The table lists elastic constant C13, mean nearest-neighbour distance, bulk modulus and elastic constant C44 for 8 crystals that contain aluminium, calculated with PET-MAD-S 1.6 in UPET.

| crystal | C13 (GPa) | mean nearest-neighbour distance (Å) | bulk modulus (GPa) | C44 (GPa) |
|---|---|---|---|---|
| AlGaIn2N4 (P3m1) | 96.9 | 1.9895 | 164.64 | 63 |
| YSc2AlN4 (I4/mmm) | 105.2 | 2.1410 | 186.85 | 142 |
| Al4CuW (I4/mmm) | 68.7 | 2.5818 | 103.04 | 75 |
| AlGa4InP6 (P3m1) | 33.2 | 2.3787 | 76.75 | 37 |
| Zn2AlCuS4 (I-42m) | 63.9 | 2.2884 | 76.44 | 46 |
| AlGa4BN6 (P3m1) | 99.7 | 1.8322 | 206.84 | 98 |
| Al2GaF9 (P-3m1) | 97.3 | 1.8073 | 129.02 | 106 |
| Al4In4SbAs3P4 (R3m) | 34.8 | 2.4479 | 63.81 | 28 |

Al4CuW has the largest mean nearest-neighbour distance in the table, 2.5818 Å, and Al2GaF9 the smallest, 1.8073 Å. Where the mean nearest-neighbour distance is larger, the bulk modulus is usually lower. Compare YSc2AlN4 and Al2GaF9: the mean nearest-neighbour distance is larger for YSc2AlN4 (2.1410 Å, against 1.8073 Å), but the bulk modulus is higher (186.85 GPa, against 129.02 GPa). Al4CuW is also an exception. Its mean nearest-neighbour distance is larger than that of Zn2AlCuS4 (2.5818 Å against 2.2884 Å), yet its bulk modulus is higher (103.04 GPa against 76.44 GPa). For AlGa4BN6 and Al2GaF9 the mean nearest-neighbour distance is close, 1.8322 Å and 1.8073 Å, while the bulk modulus is clearly apart, 206.84 GPa and 129.02 GPa.